**Crystals of space group P3m1 that contain carbon: calculated lattice parameter a, density and density of states near the Fermi level**

The table lists the lattice parameter a, density and density of states near the Fermi level of 11 crystals of space group P3m1 that contain carbon, calculated with PBEsol in Quantum ESPRESSO 7.5.

| crystal | a (Å) | density (g/cm³) | DOS within 0.2 eV of the Fermi level (states/eV per atom) |
|---|---|---|---|
| Si2Ge5C | 3.76 | 4.687 | 0.1 |
| Ge5C | 3.77 | 5.438 | 0.1 |
| SrZn2CO | 3.58 | 5.764 | 0.1 |
| Si3Sn2C | 3.85 | 4.471 | 0.2 |
| PbC5 | 2.70 | 7.781 | 0.2 |
| Nb4MoCN4 | 2.93 | 8.399 | 0.2 |
| MoSi2C3 | 3.09 | 4.708 | 0.2 |
| Si3Sn4C | 4.03 | 4.903 | 0.3 |
| HfTa3Al2C2 | 3.10 | 11.396 | 0.3 |
| TiWC | 2.98 | 10.974 | 0.3 |
| HfWCN | 2.97 | 14.643 | 0.4 |

The density is highest for HfWCN, at 14.643 g/cm³, and lowest for Si3Sn2C, at 4.471 g/cm³. As a rule, though not always, a larger lattice parameter a comes with a lower density. Compare HfTa3Al2C2 and PbC5: the lattice parameter a is larger for HfTa3Al2C2 (3.10 Å as opposed to 2.70 Å), yet the density of HfTa3Al2C2 is higher, at 11.396 g/cm³ against 7.781 g/cm³. Averaged over the 4 crystals that contain silicon, the density is 4.692 g/cm³, compared with 9.199 g/cm³ for the others. The lattice parameter a of Nb4MoCN4, 2.93 Å, is close to that of HfWCN, 2.97 Å. Their density, however, is quite different, at 8.399 g/cm³ and 14.643 g/cm³.